For 13 crystals of two elements, the table gives the density of states near the Fermi level and volume per atom. These are calculated values, obtained with r2SCAN+rVV10 in the unnamed code. Note that the mean atomic mass comes from the formula alone, not from the calculations.

\begin{tabular}{lrrrr}
\hline
crystal & structure & mean atomic mass (u) & DOS within 0.2 eV of the Fermi level (states/eV per atom) & volume per atom (Å³) \\
\hline
Ni2Si & P-62m & 48 & 0.32 & 10.634 \\
Ti5Cu3 & P4/mmm & 54 & 0.78 & 14.812 \\
LiAg & CsCl type & 57 & 0.28 & 15.109 \\
Ni8W & I4/mmm & 73 & 1.17 & 10.822 \\
Ni3Sn & I4/mmm & 74 & 0.60 & 12.425 \\
Pd2Si & P-62m & 80 & 0.19 & 13.966 \\
AlAg2 & Cmcm & 81 & 0.27 & 16.215 \\
HfN & rock salt & 96 & 0.30 & 11.504 \\
WB & I4\_1/amd & 97 & 0.28 & 10.287 \\
CoW & P4/mmm & 121 & 0.50 & 12.748 \\
NiPt & P4/mmm & 127 & 0.99 & 12.962 \\
PtTe2 & CdI2 type & 150 & 0.38 & 24.891 \\
Ir4W & I4/m & 191 & 0.78 & 14.353 \\
\hline
\end{tabular}

In this table there is no clear relation between the density of states near the Fermi level and the volume per atom. The density of states near the Fermi level is highest for Ni8W, with 1.17 states/eV per atom, and lowest for Pd2Si, with 0.19 states/eV per atom. Taking only the 4 crystals that contain nickel, the mean density of states near the Fermi level is 0.77 states/eV per atom. The remaining crystals average 0.42 states/eV per atom.